Set: 7 crystals of space group Immm that contain aluminium. Quantities: lattice parameter b and Drude plasma energy. Source: PBEsol calculations in the unnamed code.

| crystal | b (Å) | Drude plasma energy (eV) |
|---|---|---|
| Zr2AlSi2 | 5.59 | 4.2 |
| Sc2AlSi2 | 5.50 | 4.2 |
| Hf2AlSi2 | 5.56 | 4.4 |
| Lu2AlSi2 | 5.59 | 4.4 |
| Nb3Al | 4.50 | 4.6 |
| AlMo3 | 4.38 | 4.8 |
| AlRu3 | 4.32 | 5.2 |

Group 1: the 4 crystals that contain silicon, mean Drude plasma energy 4.3 eV. Group 2: all others, mean Drude plasma energy 4.9 eV. In most cases, where the lattice parameter b is larger, the Drude plasma energy is lower. The trend fails for Lu2AlSi2 against Sc2AlSi2. Lattice parameter b: 5.59 Å and 5.50 Å. Drude plasma energy: 4.4 eV and 4.2 eV. The Drude plasma energy of Lu2AlSi2 is higher despite the larger lattice parameter b.